Films with (11-20) faces that contain oxygen compared by surface energy and mean nearest-neighbour distance

Below are 7 films with (11-20) faces that contain oxygen with their surface energy and mean nearest-neighbour distance, as calculated using the chgnet package with CHGNet 0.3.0.

| crystal | crystal structure | film | surface energy (J/m²) | mean nearest-neighbour distance (Å) |
|---|---|---|---|---|
| CdO(11-20) | wurtzite | 3.6 Å | 0.46 | 2.2467 |
| LuYO3(11-20) | P3m1 | 7.2 Å | 1.15 | 2.1406 |
| NaSbO3(11-20) | R-3 | 10.7 Å | 0.83 | 2.0586 |
| PbSb2O6(11-20) | P-31m | 5.4 Å | 0.66 | 1.9900 |
| Al2CO(11-20) | P-6m2 | 8.6 Å | 0.79 | 1.9295 |
| LiTaO3(11-20) | R3c | 10.3 Å | 0.95 | 1.9127 |
| GaCuO2(11-20) | R-3m | 8.9 Å | 0.59 | 1.8831 |

Mean nearest-neighbour distance ranges from 1.8831 Å for GaCuO2(11-20) up to 2.2467 Å for CdO(11-20). Mean nearest-neighbour distance and surface energy do not appear to be related in any clear way here.